Here you find 10 films that contain tin with their electron affinity, band gap, ionisation energy and surface energy, all calculated with PBE using Quantum ESPRESSO 7.5.

| crystal | crystal structure | film | electron affinity (eV) | band gap (eV) | ionisation energy (eV) | surface energy (J/m²) |
|---|---|---|---|---|---|---|
| SiSn2C(11-20) | P3m1 | 3.9 Å | 4.126 | 0.41 | 4.531 | 0.493 |
| GeSnSb2Te5(010) | Cm | 12.4 Å | 4.021 | 0.53 | 4.548 | 0.119 |
| GeSn4Te4Se(11-20) | R3m | 8.8 Å | 3.990 | 0.62 | 4.613 | 0.193 |
| SnPb4Se5(11-20) | R-3m | 4.4 Å | 3.297 | 1.39 | 4.684 | 0.172 |
| Sn5Se3S2(11-20) | R-3m | 4.2 Å | 3.536 | 1.32 | 4.853 | 0.115 |
| ZnSnAsP(11-20) | R3m | 4.1 Å | 4.169 | 1.14 | 5.307 | 0.403 |
| MgSnP2(110) | I-42d | 4.2 Å | 4.130 | 1.54 | 5.675 | 0.563 |
| Cd2SnF6(100) | I4/mmm | 5.9 Å | 4.116 | 1.69 | 5.803 | 0.354 |
| ZrSnO4(001) | I4_1/amd | 3.4 Å | 5.508 | 0.90 | 6.405 | 1.226 |
| SnO2(100) | rutile | 9.6 Å | 6.519 | 1.49 | 8.010 | 1.054 |

I see a tendency for ionisation energy and band gap to go up together, with some exceptions. Among the exceptions I count ZrSnO4(001) and SnPb4Se5(11-20). Here the crystal with the higher ionisation energy, ZrSnO4(001) (6.405 eV against 4.684 eV), has the smaller band gap (0.90 eV against 1.39 eV). Another pair that breaks the pattern is SnO2(100) and Cd2SnF6(100). Of the two, SnO2(100) has the higher ionisation energy (8.010 eV against 5.803 eV), but its band gap of 1.49 eV is smaller than the 1.69 eV found for Cd2SnF6(100). If I take only the 3 crystals that contain selenium, the mean ionisation energy is 4.717 eV. Without them it is 5.754 eV.